Collected here are 7 crystals of space group Fm-3m that contain oxygen together with their lattice parameter a and density, as calculated in UPET 0.3.1 with PET-MAD-S 1.6+D3(BJ). The mean atomic mass listed here follows from the formula and is not an outcome of the calculations.

\begin{tabular}{lrrr}
\hline
crystal & a (Å) & mean atomic mass (u) & density (g/cm³) \\
\hline
Ba2HfTiO6 & 8.1407 & 59.70 & 7.35 \\
Ba2ZnMoO6 & 8.0818 & 53.20 & 6.69 \\
Ba2CaMoO6 & 8.3541 & 50.67 & 5.77 \\
Sr2TaAlO6 & 7.7629 & 47.92 & 6.80 \\
Sr2GaSbO6 & 7.8553 & 46.27 & 6.34 \\
Sr2TiSnO6 & 7.9492 & 43.78 & 5.79 \\
V2CdO6 & 7.3863 & 34.48 & 5.11 \\
\hline
\end{tabular}

Of the crystals in the table, Ba2CaMoO6 has the largest lattice parameter a, at 8.3541 Å, while V2CdO6 has the smallest, at 7.3863 Å. On the whole, the lattice parameter a is larger where the mean atomic mass is higher, although the rule is not strict. Not every pair fits, however. Compared with Sr2TiSnO6, Sr2TaAlO6 has the higher mean atomic mass, 47.92 u against 43.78 u, and still its lattice parameter a of 7.7629 Å is smaller than the 7.9492 Å of Sr2TiSnO6. Averaged over the 3 crystals that contain barium, the lattice parameter a comes to 8.1922 Å. For the remaining crystals the mean is 7.7384 Å.